# Calculated distance to the site's neighbours and substitution energy of point defects in crystals that contain selenium

The table below lists the distance to the site's neighbours and substitution energy of 14 point defects in crystals that contain selenium, all calculated with PBEsol in GPAW.

```
crystal      crystal structure                                                               defect  mean distance to neighbours (Å)  substitution energy (eV)
Cd2SeS                    R-3m                                           As-doped, cell of 28 atoms                           2.7421                      1.83
BeSe               zinc blende                                           Cl-doped, cell of 54 atoms                           2.3384                      1.57
BiSbSe3                      –                                    Ti-doped, sheet, cell of 20 atoms                           2.6211                     −1.45
NbSeS                        –                                    Te-doped, sheet, cell of 36 atoms                           2.7887                      0.65
ZnCd2HgSe3S                 Pm                                           As-doped, cell of 32 atoms                           2.5212                      1.60
SnSe2                        –                                    Zr-doped, sheet, cell of 36 atoms                           2.7035                     −2.32
Bi3SbTe3Se3                  –                                    Ti-doped, sheet, cell of 20 atoms                           2.7279                     −1.13
GaCuSe2                  I-42d  Pb-doped, −1.6% biaxial strain in the (001) plane, cell of 32 atoms                           2.8675                      1.86
GeBiSbSe4                    –                                    Sn-doped, sheet, cell of 28 atoms                           2.9108                     −0.38
WSe2                         –                                     V-doped, sheet, cell of 36 atoms                           2.4734                     −0.20
TiSeS                        –                                    As-doped, sheet, cell of 36 atoms                           2.4930                      2.10
Ge4Te2SeS                   Pm                                           As-doped, cell of 32 atoms                           2.7321                      0.66
Cu2ZnSnSe4                 I-4                                           Cr-doped, cell of 32 atoms                           2.4779                      0.97
BiSb3Se6                     –                                    Ti-doped, sheet, cell of 20 atoms                           2.6185                     −1.80
```

The distance to the site's neighbours spans a range from 2.3384 Å for Cl-doped BeSe to 2.9108 Å for Sn-doped GeBiSbSe4. Knowing the distance to the site's neighbours of a crystal here tells us little about its substitution energy, since the two do not appear to be related in any clear way. As-doped Cd2SeS and Ti-doped Bi3SbTe3Se3 have almost equal distance to the site's neighbours, 2.7421 Å and 2.7279 Å, yet their substitution energy is quite different: 1.83 eV for the first and −1.13 eV for the second.

Defect energies are for neutral defects, with atoms exchanged with the pure elements.